### Table of change in volume per atom and maximum gap near the Fermi level for point defects in crystals that contain carbon

For 13 point defects in crystals that contain carbon, change in volume per atom and maximum gap near the Fermi level were computed at the r2SCAN+D3(BJ) level with the unnamed plane-wave code, as listed below.

| crystal | crystal structure | defect | change in volume (%) | max. gap near the Fermi level (eV) |
|---|---|---|---|---|
| Al6C3N2 | R-3m | Zn-doped, cell of 44 atoms | 0.512 | 0.5 |
| SnC | P6_3mc | B-doped, cell of 36 atoms | 0.800 | 0.9 |
| Si7GeC8 | R3m | 12.5% N | −0.687 | 1.1 |
| Si2SnC3 | Cm | Al-doped, cell of 24 atoms | 1.093 | 1.3 |
| HfSiC2 | P3m1 | P-doped, cell of 36 atoms | 2.946 | 1.3 |
| SiC | wurtzite | Li-doped, cell of 72 atoms | 0.660 | 1.6 |
| CsAgC2 | P4_2/mmc | As-doped, cell of 32 atoms | −0.218 | 1.7 |
| Si3SnC4 | P-43m | Bi-doped, cell of 64 atoms | 0.476 | 2.1 |
| CuCSN | R3m | Se-doped, cell of 32 atoms | 1.776 | 2.3 |
| AgBC4N4 | P-43m | Se-doped, cell of 40 atoms | −1.198 | 2.5 |
| C | P6_3/mmc | N-doped, cell of 72 atoms | 0.220 | 3.5 |
| CaZnC2O6 | R-3 | B-doped, cell of 40 atoms | 0.322 | 4.6 |
| RbCOF3 | P2_1/c | Cs-doped, cell of 48 atoms | 2.224 | 7.2 |

Cs-doped RbCOF3 has the largest maximum gap near the Fermi level in the table, 7.2 eV, and Zn-doped Al6C3N2 the smallest, 0.5 eV. No clear relation between change in volume per atom and maximum gap near the Fermi level appears in this table.